## Table of density and mean nearest-neighbour distance across crystals that contain antimony

This memo covers 12 crystals that contain antimony. Their density and mean nearest-neighbour distance come from PET-MAD-S 1.6 calculations run in UPET 0.3.1 and are given in the table that follows.

\begin{tabular}{lrr}
\hline
crystal & density (g/cm³) & mean nearest-neighbour distance (Å) \\
\hline
AuB3Sb3 (Pm) & 6.4 & 1.9894 \\
AlGa2InSb2As2 (Cm) & 5.1 & 2.5364 \\
Mg3SbAsP4 (P-43m) & 3.1 & 2.5578 \\
PdSbSe (P2\_13) & 7.8 & 2.6463 \\
ScAl2GaSb4 (Cm) & 4.4 & 2.6841 \\
AlGaBiSb (R3m) & 5.8 & 2.6959 \\
Sn2Sb2Te3S2 (Cm) & 5.4 & 2.7565 \\
SrPd2Sb2 (I4/mmm) & 7.6 & 2.8505 \\
GeSnSb2Te5 (Cm) & 6.0 & 2.8886 \\
Ge2BiSb3Te8 (C222) & 6.4 & 2.9993 \\
InSb (I-4m2) & 7.1 & 3.0361 \\
Cs4Sb3As3 (Cm) & 4.1 & 3.0480 \\
\hline
\end{tabular}

Of the crystals listed, PdSbSe has the highest density (7.8 g/cm³) and Mg3SbAsP4 has the lowest density (3.1 g/cm³). Comparing the mean nearest-neighbour distance column with the density column, we find no clear pattern between the two. Group the rows into the 3 crystals that contain arsenic and the rest. The first group has a mean density of 4.1 g/cm³, the second a mean of 6.3 g/cm³. The calculations cover structures regardless of whether they can be made. Some of these crystals exist only on paper.